## Change in volume per atom and distance to the site's neighbours for a set of point defects in crystals that contain arsenic

For 12 point defects in crystals that contain arsenic, the table gives the change in volume per atom and distance to the site's neighbours as calculated with PET-MAD-S 1.6. The calculations were run in UPET 0.3.1.

```
crystal      crystal structure                                                                defect  change in volume (%)  mean distance to neighbours (Å)
AlBAs2              I2_12_12_1                                             P-doped, cell of 32 atoms                -0.867                           2.0504
BAs                zinc blende                                             C-doped, cell of 54 atoms                -0.460                           2.0591
Zn2Si2As3P                  C2                                            Ga-doped, cell of 48 atoms                 0.433                           2.4086
TaAs                    I4_1md                                             W-doped, cell of 36 atoms                -0.413                           2.5888
Al8AsP7                     Cm                                                              6.25% Sn                 0.763                           2.5916
In4SbAs2P                 P3m1                                            Ge-doped, cell of 32 atoms                 0.475                           2.5963
Nb4AsP3                     C2                                                              12.5% Hf                 1.257                           2.6119
Ga2In2Sb3As                R3m                                            Si-doped, cell of 32 atoms                -1.340                           2.6181
AlGaInAs3                 Imm2                                                              16.7% Se                 2.049                           2.6414
TaNbAs2                   Imm2                                                              11.1% Zr                 0.767                           2.6750
AlGa2As3                  Imm2  Te-doped, +0.75% biaxial strain in the (001) plane, cell of 30 atoms                 1.373                           2.6954
Al7GaSb4As4                 Cm                                                              14.3% Cd                 1.614                           2.7059
```

As a rule, a larger distance to the site's neighbours goes with a larger change in volume per atom in this table, with some exceptions. Si-doped Ga2In2Sb3As and Ga-doped Zn2Si2As3P go against this. The distance to the site's neighbours of Si-doped Ga2In2Sb3As is larger (2.6181 Å against 2.4086 Å), but its change in volume per atom is smaller than that of Ga-doped Zn2Si2As3P (-1.340 % against 0.433 %).

Of Te-doped AlGa2As3 and AlGaInAs3 with 16.7% Se, Te-doped AlGa2As3 has the larger distance to the site's neighbours, 2.6954 Å to 2.6414 Å, and still its change in volume per atom (1.373 %) is smaller than that of AlGaInAs3 with 16.7% Se (2.049 %). So this pair breaks the tendency too. The change in volume per atom ranges from -1.340 % for Si-doped Ga2In2Sb3As to 2.049 % for AlGaInAs3 with 16.7% Se.